Calculated formation energy and volume per atom of crystals of space group I4/mmm

The calculations cover 11 crystals of space group I4/mmm. They were run with MACE-MPA-0 in MACE 0.3.16. The table collects the resulting formation energy and volume per atom.

```
crystal   formation energy (eV/atom)  volume per atom (Å³)
Ca2GeO4                      -2.6007                 12.13
CuPt2                        -0.1043                 14.46
InCu2                         0.0442                 15.32
WGe2                          0.0358                 15.49
DyMn2Si2                     -0.6704                 15.73
CaCu2P2                      -0.5834                 15.87
Ba2IrO4                      -2.0061                 15.97
SrCo2As2                     -0.6164                 18.39
Al4In                         0.0926                 18.40
Mg4Sb2O                      -1.0135                 19.39
Hf2Pd                        -0.5318                 19.45
```

The range of the volume per atom runs from 12.13 Å³ for Ca2GeO4 to 19.45 Å³ for Hf2Pd. The volume per atom and the formation energy show no clear relation in this table. The volume per atom of DyMn2Si2 is 15.73 Å³, and that of Ba2IrO4 is 15.97 Å³. These are close. The formation energy is not: -0.6704 eV/atom for DyMn2Si2, -2.0061 eV/atom for Ba2IrO4.